**Notes on formation energies of crystals of four elements**

For 11 crystals of four elements I calculated the formation energies with PBEsol, using Quantum ESPRESSO 7.5. The results are in the table. The mean atomic mass needs no calculation beyond the formula itself.

```
crystal       structure  mean atomic mass (u)  formation energy (eV/atom)
Cd2PbTe2Se           Cm                   128                     −0.3263
MnFe2Co5Pt4        Pmmm                   103                     −0.1009
AlGaIn2Sb4          I-4                   102                     −0.0976
Fe2CoNi3Pt2        Pmm2                    92                     −0.1388
Ti2Al6CuPt3        Cmmm                    76                     −0.6847
La2MgHfO6           R-3                    58                     −3.4107
Co2Ni2IrSi10        R3m                    47                     −0.5275
CaLa2TiO6        P2_1/c                    46                     −3.3885
BaTiAl2O6         I-42m                    34                     −2.7933
Mg4ZnCdO6          C2/m                    31                     −2.2206
LiMg2Mn3O8          R3m                    25                     −2.1470
```

The formation energy ranges from −3.4107 eV/atom for La2MgHfO6 to −0.0976 eV/atom for AlGaIn2Sb4. Sorting by formation energy roughly sorts by mean atomic mass too, since higher formation energies tend to come with higher mean atomic masses. One pair that does not fit is LiMg2Mn3O8 (formation energy −2.1470 eV/atom, mean atomic mass 25 u) and La2MgHfO6 (formation energy −3.4107 eV/atom, mean atomic mass 58 u). The formation energy of LiMg2Mn3O8 is higher, and still its mean atomic mass is lower. Averaged over the 5 crystals that contain oxygen, the formation energy is −2.7920 eV/atom. For the rest it is −0.3126 eV/atom.